The table below lists the work function and density of states near the Fermi level of 7 films with (110) faces, calculated with BEEF-vdW in VASP. The structures were taken from an earlier relaxation with r2SCAN.

```
crystal,crystal structure,film,work function (eV),DOS within 0.2 eV of the Fermi level (states/eV per atom)
Zr3AlIn2(110),P4/mmm,8.7 Å,4.0,1.04
TiNb2Mo3(110),P4/mmm,4.5 Å,4.6,1.50
NiRu2Si2Ge(110),P4/mmm,6.3 Å,5.0,0.49
TiTa4Mo5(110),P4/mmm,9.0 Å,4.8,0.95
Al5Co2NiIr2(110),P2/m,10.6 Å,4.6,0.55
Sc5As4Se(110),I4/m,6.0 Å,4.0,0.42
Ti2N(110),rutile,3.5 Å,3.8,0.88
```

The largest work function in the table belongs to NiRu2Si2Ge(110) (5.0 eV), the smallest to Ti2N(110) (3.8 eV). The work function and the density of states near the Fermi level show no clear relation in this table.